# The volume per atom, minimum direct gap and density of crystals that contain selenium

Using LDA in Quantum ESPRESSO, we calculated the volume per atom, minimum direct gap and density of 13 crystals that contain selenium, and the results are collected in the table below. Mean atomic masses come straight from the formulae rather than from the calculations.

| crystal | mean atomic mass (u) | volume per atom (Å³) | minimum direct gap (eV) | density (g/cm³) |
|---|---|---|---|---|
| MoTeSe (R3m) | 101 | 21.664 | 1.297 | 7.7 |
| CdPbTeSe (P3m1) | 132 | 33.994 | 0.992 | 6.4 |
| BeCd2Te2Se (P3m1) | 95 | 27.451 | 0.503 | 5.7 |
| Mg4Te3Se (P3m1) | 70 | 30.457 | 1.919 | 3.8 |
| Rb5SeCl3 (P-62m) | 68 | 46.438 | 0.581 | 2.4 |
| Sc2SeS2 (I-4m2) | 47 | 22.797 | 0.368 | 3.4 |
| Rb2CdSe2O6 (R-3m) | 49 | 16.078 | 4.128 | 5.0 |
| MgSe (R3m) | 52 | 25.328 | 2.539 | 3.4 |
| K5SeCl3 (P-62m) | 42 | 40.331 | 0.602 | 1.7 |
| MoTeSe (P6_3mc) | 101 | 21.586 | 1.319 | 7.8 |
| WMoTe3Se (P3m1) | 124 | 22.861 | 0.767 | 9.0 |
| HgPbSeS (P3m1) | 130 | 29.924 | 0.713 | 7.2 |
| In2CdSe4 (I-4) | 94 | 26.865 | 0.712 | 5.8 |

WMoTe3Se has the highest density in the table, 9.0 g/cm³, and K5SeCl3 the lowest density, 1.7 g/cm³. A higher mean atomic mass tends to go with a higher density in this table. The trend is not without exceptions. The mean atomic mass of CdPbTeSe is higher than that of MoTeSe (P6_3mc), 132 u compared with 101 u, but the density of CdPbTeSe is lower: 6.4 g/cm³ against 7.8 g/cm³. One might expect the crystal with heavier atoms to be denser, but CdPbTeSe is less dense than MoTeSe (P6_3mc). Its atoms occupy 33.994 Å³ each, against 21.586 Å³, and since density is mass per volume, that difference decides the matter. The same thing happens with Rb5SeCl3 and Rb2CdSe2O6, whose mean atomic masses are 68 u and 49 u respectively. Despite the higher mean atomic mass, Rb5SeCl3 ends up with a density of 2.4 g/cm³, which is lower than the 5.0 g/cm³ of Rb2CdSe2O6. Although its atoms are heavier, Rb5SeCl3 is less dense than Rb2CdSe2O6. This comes down entirely to space: each atom in Rb5SeCl3 occupies 46.438 Å³, compared with 16.078 Å³ in Rb2CdSe2O6. If the table is split in two, the 3 crystals that contain molybdenum average 8.2 g/cm³ in density, while the remaining ones average 4.5 g/cm³.